The table lists distance to the site's neighbours and change in volume per atom for 11 point defects in crystals that contain carbon, calculated with PBEsol in VASP.

| crystal | crystal structure | defect | mean distance to neighbours (Å) | change in volume (%) |
|---|---|---|---|---|
| VInC2 | Cm | 11.1% Hf, +1.5% biaxial strain in the (11-20) plane | 2.15 | -0.464 |
| Si3Ge5Sn3C | P3m1 | Sb-doped, cell of 36 atoms | 2.67 | 1.734 |
| Nb2Cr2CN | P4mm | W-doped, cell of 24 atoms | 2.16 | -0.707 |
| TaSi5C6 | P3m1 | 4.17% P | 2.19 | 2.301 |
| CrMoC2 | P6_3/mmc | 25% Co | 2.00 | -0.566 |
| ZrHf3CN3 | R3m | Se-doped, cell of 32 atoms | 2.49 | 3.423 |
| Zr4C3N | R-3m | O-doped, cell of 32 atoms | 2.37 | 0.100 |
| TiTaCN | R3m | 14.3% O | 2.27 | 0.377 |
| TaNbC2 | R-3m | 6.25% N | 2.27 | -0.168 |
| ZrTiCN | R3m | Hf-doped, cell of 28 atoms | 2.25 | -0.295 |
| In4CN3 | Pm-3m | O-doped, cell of 32 atoms | 2.38 | -0.132 |

There is a tendency for the distance to the site's neighbours to be larger in crystals whose change in volume per atom is larger. The tendency does not hold for TaSi5C6 with 4.17% P and O-doped In4CN3. The change in volume per atom of TaSi5C6 with 4.17% P is larger, at 2.301 % against -0.132 %, but its distance to the site's neighbours is smaller: 2.19 Å against 2.38 Å. The change in volume per atom ranges from -0.707 % for W-doped Nb2Cr2CN up to 3.423 % for Se-doped ZrHf3CN3.